The workflow computed maximum atomic spin moment and gap between filled and empty levels for 13 point defects in crystals that contain calcium. It used r2SCAN as the method and VASP 6.6.1 as the program. The results are collected in the following table. The crystal structures were relaxed beforehand with PBEsol.

<table>
<tr><th>crystal</th><th>crystal structure</th><th>defect</th><th>max. spin moment of an atom (μB)</th><th>gap between filled and empty levels (eV)</th></tr>
<tr><td>Ca2IN</td><td>R-3m</td><td>Ca vacancy, cell of 27 atoms</td><td>0.4</td><td>0.402</td></tr>
<tr><td>Ca3SiO5</td><td>R3m</td><td>N-doped, cell of 27 atoms</td><td>0.5</td><td>0.000</td></tr>
<tr><td>Na3Ca2LiI2N2</td><td>Fmmm</td><td>Sb-doped, cell of 30 atoms</td><td>0.2</td><td>0.409</td></tr>
<tr><td>CaF2</td><td>fluorite</td><td>Co-doped, cell of 24 atoms</td><td>2.8</td><td>2.954</td></tr>
<tr><td>Ba2CaWO6</td><td>I4/m</td><td>K-doped, cell of 30 atoms</td><td>0.1</td><td>0.000</td></tr>
<tr><td>Ca2GeO4</td><td>P2_1/c</td><td>Cl-doped, cell of 28 atoms</td><td>0.3</td><td>0.990</td></tr>
<tr><td>CaTi4P6O24</td><td>R-3</td><td>Ti vacancy (site 1 of 2), cell of 34 atoms</td><td>0.6</td><td>0.000</td></tr>
<tr><td>CaY2Te2Se2</td><td>P2/m</td><td>Bi-doped, cell of 28 atoms</td><td>0.3</td><td>0.448</td></tr>
<tr><td>CaH2CClO3</td><td>C2/m</td><td>Cl vacancy, cell of 31 atoms</td><td>0.1</td><td>0.032</td></tr>
<tr><td>CaMgC2O6</td><td>R-3</td><td>C vacancy, cell of 39 atoms</td><td>0.6</td><td>0.000</td></tr>
<tr><td>CaMg4O5</td><td>R-3m</td><td>Ca vacancy, cell of 39 atoms</td><td>0.2</td><td>0.000</td></tr>
<tr><td>CaSO4</td><td>Cmcm</td><td>16.7% Y</td><td>0.6</td><td>0.000</td></tr>
<tr><td>Ca2BrN</td><td>R-3m</td><td>Br interstitial, +2.25% biaxial strain in the (0001) plane, cell of 29 atoms</td><td>0.5</td><td>1.831</td></tr>
</table>

The 8 crystals that contain oxygen have a mean gap between filled and empty levels of 0.128 eV. The other crystals have a mean gap between filled and empty levels of 1.209 eV. In this table, the gap between filled and empty levels and the maximum atomic spin moment show no clear relation.